Computed Young's modulus, lattice parameter a, transverse speed of sound and longitudinal speed of sound of crystals of space group C2/m that contain oxygen

In SevenNet 0.13.0, we ran SevenNet-l3i5+D3(BJ) calculations on 12 crystals of space group C2/m that contain oxygen. The table holds the resulting Young's modulus, lattice parameter a, transverse speed of sound and longitudinal speed of sound.

<table>
<tr><th>crystal</th><th>Young's modulus (GPa)</th><th>a (Å)</th><th>transverse speed of sound (km/s)</th><th>longitudinal speed of sound (km/s)</th></tr>
<tr><td>Al4GeO8</td><td>241.7</td><td>11.740</td><td>4.9</td><td>8.7</td></tr>
<tr><td>NaLiAl2O4</td><td>235.9</td><td>10.201</td><td>5.2</td><td>8.9</td></tr>
<tr><td>MgTiO3</td><td>170.6</td><td>11.159</td><td>4.1</td><td>7.9</td></tr>
<tr><td>MgHfTiO5</td><td>165.9</td><td>10.053</td><td>3.4</td><td>6.6</td></tr>
<tr><td>Mg2In2O5</td><td>154.2</td><td>13.438</td><td>3.3</td><td>6.0</td></tr>
<tr><td>ScAlCu2O4</td><td>144.4</td><td>11.496</td><td>3.3</td><td>6.9</td></tr>
<tr><td>Na2HfZnO4</td><td>143.2</td><td>10.866</td><td>3.0</td><td>5.4</td></tr>
<tr><td>ScGaCu2O4</td><td>125.1</td><td>11.629</td><td>2.9</td><td>6.2</td></tr>
<tr><td>HfZnO3</td><td>122.6</td><td>13.059</td><td>2.4</td><td>4.9</td></tr>
<tr><td>LaAlCu2O4</td><td>109.0</td><td>11.448</td><td>2.7</td><td>5.6</td></tr>
<tr><td>LaMg2TaO6</td><td>108.8</td><td>10.719</td><td>2.6</td><td>5.6</td></tr>
<tr><td>Cr2CuAgO4</td><td>99.2</td><td>11.985</td><td>2.4</td><td>5.6</td></tr>
</table>

If you compare the Young's modulus and the transverse speed of sound column, you will see that a higher Young's modulus mostly goes with a higher transverse speed of sound. One exception is HfZnO3, whose Young's modulus of 122.6 GPa is higher than the 108.8 GPa of LaMg2TaO6, whilst its transverse speed of sound, 2.4 km/s, is lower than 2.6 km/s.